For 11 crystals that contain tantalum, we calculated the volume per atom, density and formation energy with LDA, using the unnamed code. The results are collected in the table that follows. These results say nothing about whether each crystal can be made in practice, and some of the crystals exist only as calculated structures.

| crystal | structure | volume per atom (Å³) | density (g/cm³) | formation energy (eV/atom) |
|---|---|---|---|---|
| ScTaO4 | Pc | 10.41 | 7.7 | −3.552 |
| TiTa2VO8 | Cm | 12.33 | 6.6 | −3.015 |
| TaNb3O10 | Pm | 16.67 | 4.4 | −2.890 |
| LiTa2AgO6 | R32 | 11.03 | 8.6 | −2.605 |
| BaTaS3 | P6_3/mmc | 21.73 | 6.3 | −1.684 |
| Ta3V2N5 | Amm2 | 9.59 | 12.4 | −1.499 |
| Ta3W2N5 | Amm2 | 10.20 | 16.0 | −1.129 |
| TaMo2SnSe6S2 | P-6m2 | 20.09 | 7.1 | −0.599 |
| TaC | P-62m | 11.67 | 13.7 | −0.139 |
| Ti2TaCu3 | P3m1 | 13.83 | 9.4 | 0.155 |
| TaGeC2 | P6_3mc | 12.83 | 9.0 | 0.394 |

Of all the crystals in the table, BaTaS3 has the largest volume per atom, at 21.73 Å³, and Ta3V2N5 has the smallest, at 9.59 Å³. As a rule of thumb, the volume per atom runs against the density here. A crystal whose density is higher mostly has a volume per atom that is smaller. One exception is Ti2TaCu3. Its density of 9.4 g/cm³ is higher than the 7.7 g/cm³ of ScTaO4, but its volume per atom, at 13.83 Å³, is larger than that of ScTaO4, at 10.41 Å³. A larger volume per atom would normally point to a lower density, but Ti2TaCu3 is denser than ScTaO4 all the same. Its heavier atoms, averaging 77.9 u rather than 48.3 u, are what tip the balance.